Listed here are 16 crystals that contain aluminium with their mean nearest-neighbour distance, density of states near the Fermi level and Fermi velocity. These are calculated values, obtained with LAK in VASP, not measurements. The mean atomic mass is given from the formula of each crystal. No calculation of the structure enters it.

```
crystal     structure  mean atomic mass (u)  mean nearest-neighbour distance (Å)  DOS within 0.2 eV of the Fermi level (states/eV per atom)  mean Fermi velocity (×10⁵ m/s)
Al2Pb       CdI2 type                 87.05                                2.931                                                      0.453                           12.57
AlCu2          I4/mmm                 51.36                                2.556                                                      0.213                           11.27
Al2Pt    antifluorite                 83.01                                2.564                                                      0.374                           10.41
AlCu             R-3m                 45.26                                2.621                                                      0.317                            8.78
ScAl3      Cu3Au type                 31.48                                2.898                                                      0.281                            8.54
Li2AlRh         F-43m                 35.94                                2.597                                                      0.320                            8.18
Al3Pt            P2/m                 69.01                                2.560                                                      0.261                            6.98
AlNi             R-3m                 42.84                                2.514                                                      0.415                            6.08
AlAuTe2         P-3m1                119.79                                2.918                                                      0.336                            5.23
HfAlNi2       Heusler                 80.71                                2.644                                                      0.686                            3.83
CrAlMo           I4mm                 58.31                                2.582                                                      0.761                            3.34
ZrAlNi2       Heusler                 58.90                                2.667                                                      0.797                            3.33
TiAlNi2       Heusler                 48.06                                2.563                                                      0.828                            3.13
AlCoCu   half-Heusler                 49.82                                2.405                                                      0.852                            3.07
AlWCO            P3m1                 59.71                                1.914                                                      0.430                            2.98
TiAlMo   half-Heusler                 56.93                                2.671                                                      1.483                            2.04
```

Broadly, the density of states near the Fermi level moves against the Fermi velocity: a higher Fermi velocity mostly goes with a lower density of states near the Fermi level. Al2Pb and Al3Pt show an exception. The Fermi velocity is higher for Al2Pb (12.57 ×10⁵ m/s, against 6.98 ×10⁵ m/s for Al3Pt), yet the density of states near the Fermi level of Al2Pb is higher: 0.453 states/eV per atom against 0.261 states/eV per atom. The values TiAlNi2 0.828 states/eV per atom, ZrAlNi2 0.797 states/eV per atom, HfAlNi2 0.686 states/eV per atom show the density of states near the Fermi level decreasing steadily as one element is replaced by the next heavier member of its group. The density of states near the Fermi level ranges from 0.213 states/eV per atom for AlCu2 to 1.483 states/eV per atom for TiAlMo.